### Point defects in crystals that contain silicon and their calculated maximum gap near the Fermi level and maximum shift of a host atom

The following table summarizes the maximum gap near the Fermi level and maximum shift of a host atom calculated for 6 point defects in crystals that contain silicon, where every calculation used r2SCAN in VASP.

\begin{tabular}{lrrrr}
\hline
crystal & crystal structure & defect & max. gap near the Fermi level (eV) & max. shift of a host atom (Å) \\
\hline
Si3SnO8 & Cmmm & Si vacancy (site 1 of 2), cell of 23 atoms & 3.88 & 0.3 \\
Si2GeO6 & C2 & Ge vacancy, cell of 35 atoms & 3.26 & 0.4 \\
SiGe3O8 & C2/m & H interstitial, cell of 37 atoms & 3.10 & 0.2 \\
Si3Ge3N8 & R3 & Si interstitial, cell of 29 atoms & 2.02 & 0.7 \\
Cd4SiGeO8 & P2/m & Ge interstitial, cell of 29 atoms & 1.35 & 0.6 \\
MgSiAs2O8 & Amm2 & As vacancy (site 1 of 2), cell of 23 atoms & 1.33 & 0.7 \\
\hline
\end{tabular}

Across the table, the maximum gap near the Fermi level generally runs opposite to the maximum shift of a host atom: where the maximum shift of a host atom is larger, the maximum gap near the Fermi level is usually smaller. This trend does not hold for every pair, however. Of the Si vacancy in Si3SnO8 and the H interstitial in SiGe3O8, the Si vacancy in Si3SnO8 has the larger maximum shift of a host atom (0.3 Å against 0.2 Å), yet its maximum gap near the Fermi level (3.88 eV) is larger than that of the H interstitial in SiGe3O8 (3.10 eV).